This table covers density, density of states near the Fermi level and volume per atom for 10 crystals that contain palladium. The numbers come from calculations. They were run in SIESTA 5.4.2 with RPBE. The atomic mass values are not results of the calculations. They follow from the composition in the formula.

```
crystal           density (g/cm³)  DOS within 0.2 eV of the Fermi level (states/eV per atom)  mean atomic mass (u)  volume per atom (Å³)
PdPtCl8 (Imm2)                3.9                                                       0.77                  58.5                  25.1
Ti3PdSi4 (Pm)                 4.9                                                       0.70                  45.3                  15.3
PdPtBr8 (Imm2)                5.2                                                       1.04                  94.1                  30.1
Co2Pd2Si3Ge (Pm)              7.2                                                       0.35                  60.9                  14.0
Pd2Si (I4/mmm)                8.3                                                       0.44                  80.3                  16.1
LaPd5 (P6/mmm)                9.6                                                       0.88                 111.8                  19.3
NiPd4PtSi3 (Pm)               9.8                                                       0.26                  84.9                  14.4
CoPd4PtSi3 (Pm)               9.8                                                       0.44                  84.9                  14.4
PdPtSi (Pm)                  12.2                                                       0.21                 109.9                  14.9
Hf2Pd (I4/mmm)               12.8                                                       0.71                 154.5                  20.0
```

The volume per atom and the density of states near the Fermi level tend to rise together. A larger volume per atom usually comes with a higher density of states near the Fermi level. Some crystals may not follow. Not every pair fits. PdPtSi has the larger volume per atom, 14.9 Å³ compared with 14.0 Å³ for Co2Pd2Si3Ge. Its density of states near the Fermi level, 0.21 states/eV per atom, is lower than the 0.35 states/eV per atom of Co2Pd2Si3Ge.